## Crystals of space group Cmmm that contain nitrogen: maximum zone-centre phonon frequency without LO shift, lattice parameter b and lattice parameter c

For this part of the report we calculated the maximum zone-centre phonon frequency without LO shift, lattice parameter b and lattice parameter c of 6 crystals of space group Cmmm that contain nitrogen using r2SCAN in VASP, and the results are collected in the table.

| crystal | max. phonon at Γ, no LO shift (cm⁻¹) | b (Å) | c (Å) |
|---|---|---|---|
| YAlIn2N4 | 618.2 | 9.06 | 3.27 |
| Y2ScAlN4 | 679.5 | 9.49 | 3.26 |
| AlIn3N4 | 630.7 | 9.06 | 3.20 |
| ScAlIn2N4 | 668.1 | 8.97 | 3.19 |
| Sc3AlN4 | 710.3 | 8.85 | 3.12 |
| Ga3AlN4 | 698.2 | 8.36 | 2.96 |

The highest maximum zone-centre phonon frequency without LO shift we found belongs to Sc3AlN4, at 710.3 cm⁻¹. The lowest belongs to YAlIn2N4, at 618.2 cm⁻¹. In general, the maximum zone-centre phonon frequency without LO shift goes down as the lattice parameter c goes up, although not in every case.

One case that goes against this is Y2ScAlN4 compared with AlIn3N4. With a lattice parameter c of 3.26 Å against 3.20 Å, Y2ScAlN4 has the larger lattice parameter c, but its maximum zone-centre phonon frequency without LO shift of 679.5 cm⁻¹ is higher than the 630.7 cm⁻¹ of AlIn3N4. On average, the maximum zone-centre phonon frequency without LO shift is 639.0 cm⁻¹ for the 3 crystals that contain indium and 696.0 cm⁻¹ for the rest.